Crystals of two elements: formation energy, c-axis Drude plasma energy and maximum zone-centre phonon frequency without LO shift from calculation

The values in the table are the formation energy, c-axis Drude plasma energy and maximum zone-centre phonon frequency without LO shift of 19 crystals of two elements, each calculated with PBEsol in GPAW.

| crystal | formation energy (eV/atom) | c-axis Drude plasma energy (eV) | max. phonon at Γ, no LO shift (cm⁻¹) |
|---|---|---|---|
| ZrB2 (P6/mmm) | −1.09 | 4.3 | 789.72 |
| YB2 (P6/mmm) | −0.64 | 4.8 | 627.30 |
| AlCo (CsCl type) | −0.61 | 4.0 | 341.56 |
| TiAl (P4/mmm) | −0.41 | 4.6 | 309.09 |
| TiAl3 (I4/mmm) | −0.41 | 4.0 | 349.76 |
| NbGa3 (I4/mmm) | −0.38 | 2.4 | 249.84 |
| AlFe (CsCl type) | −0.34 | 5.9 | 358.52 |
| WC (WC type) | −0.25 | 3.2 | 624.28 |
| TaC (WC type) | −0.25 | 4.6 | 525.95 |
| NbC (WC type) | −0.22 | 5.2 | 518.32 |
| TaAl (P4/mmm) | −0.22 | 6.4 | 304.20 |
| TiGe3 (I4/mmm) | −0.14 | 5.2 | 215.54 |
| AlCu (R-3m) | −0.12 | 7.6 | 307.58 |
| NbMo2 (P-3m1) | −0.09 | 8.3 | 240.11 |
| AlAg (WC type) | −0.08 | 6.8 | 262.40 |
| V3Mo (P4/mmm) | −0.06 | 7.6 | 295.83 |
| AuPd (R-3m) | −0.04 | 5.8 | 200.00 |
| IrRu (P4/mmm) | −0.03 | 9.9 | 179.84 |
| TaNb (CsCl type) | 0.00 | 9.2 | 198.38 |

Broadly, the crystals with the higher formation energies were also those with the higher c-axis Drude plasma energies. One exception was WC compared with YB2. Its formation energy was higher, at −0.25 eV/atom versus −0.64 eV/atom, but its c-axis Drude plasma energy, at 3.2 eV, was lower than the 4.8 eV of YB2. NbGa3 and ZrB2 likewise went against the trend. With −0.38 eV/atom, NbGa3 had a higher formation energy than ZrB2 with −1.09 eV/atom, while the c-axis Drude plasma energy of NbGa3, 2.4 eV, was lower than that of ZrB2, 4.3 eV. Among these crystals, IrRu had the highest c-axis Drude plasma energy, at 9.9 eV, and NbGa3 the lowest, at 2.4 eV.